We calculated elastic constant C12 and band gap for 8 crystals of space group P-3m1 that contain sulfur with PBEsol, using VASP 6.6.1, and put the results in the table below.

| crystal | C12 (GPa) | band gap (eV) |
|---|---|---|
| Sn3Te2S | 26.62 | 0.00 |
| LiSbS2 | 34.86 | 0.93 |
| Ba2SnS3 | 29.07 | 1.40 |
| Pb6SeS5 | 30.27 | 0.18 |
| ZnPb2Te2S | 45.78 | 0.00 |
| BaCa2S3 | 30.17 | 1.82 |
| Cd6SeS5 | 57.84 | 0.00 |
| CrAgS2 | 71.04 | 0.23 |

If you try to line up elastic constant C12 against band gap here, no pattern really shows up. CrAgS2 has the highest elastic constant C12 here, 71.04 GPa. At the other end is Sn3Te2S, with 26.62 GPa. Pb6SeS5 and BaCa2S3 show that matching elastic constant C12 doesn't mean matching band gap: 30.27 GPa and 30.17 GPa for elastic constant C12, but 0.18 eV and 1.82 eV for band gap.